Each of the 13 films that contain antimony in the table was calculated with PBE in VASP, and the columns give the mean nearest-neighbour distance, minimum direct gap, electron affinity and ionisation energy that came out.

```
crystal,crystal structure,film,mean nearest-neighbour distance (Å),minimum direct gap (eV),electron affinity (eV),ionisation energy (eV)
Ga2In2SbAsN2(11-20),–,"8 Å, Sb at the surface",2.12,0.4,4.42,4.8
InBSbP(11-20),P3m1,5.9 Å,2.16,0.6,4.58,4.8
Al2SbP(11-20),R3m,12.4 Å,2.45,1.1,4.24,4.9
Al5Ga5Sb4As6(11-20),–,"10 Å, Sb at the surface",2.49,0.6,4.21,4.6
Al4Sb2AsP(11-20),R3m,10.5 Å,2.50,0.9,4.41,5.0
ZnSiSb2(11-20),P3m1,4.3 Å,2.54,0.9,4.29,5.1
Ga5Sb3As2(11-20),R3m,4.3 Å,2.54,1.4,3.86,5.0
In3SbAsP(11-20),P3m1,4.4 Å,2.62,1.6,3.64,5.1
MgSiSb2(010),Pna2_1,13.5 Å,2.64,1.0,4.08,4.9
AlGa4Sb5(100),Imm2,8.8 Å,2.68,0.7,3.97,4.6
AlSb(110),zinc blende,13.2 Å,2.69,1.3,4.12,4.8
Al4InSb5(11-20),R3m,8.9 Å,2.70,1.2,4.00,4.8
Sb2Te2Se(010),Cm,4.2 Å,2.70,1.6,3.51,5.0
```

There is a tendency in the table: a larger electron affinity mostly comes with a smaller minimum direct gap. Compare Al2SbP(11-20) with AlGa4Sb5(100). Although Al2SbP(11-20) has a larger electron affinity (4.24 eV versus 3.97 eV), its minimum direct gap is larger (1.1 eV versus 0.7 eV). If we split the table into the 4 crystals that contain gallium and the rest, the mean minimum direct gap comes out at 0.8 eV and 1.1 eV respectively. For AlGa4Sb5(100) the electron affinity is 3.97 eV, for Al4InSb5(11-20) it is 4.00 eV, almost the same. Their minimum direct gap, on the other hand, is 0.7 eV and 1.2 eV.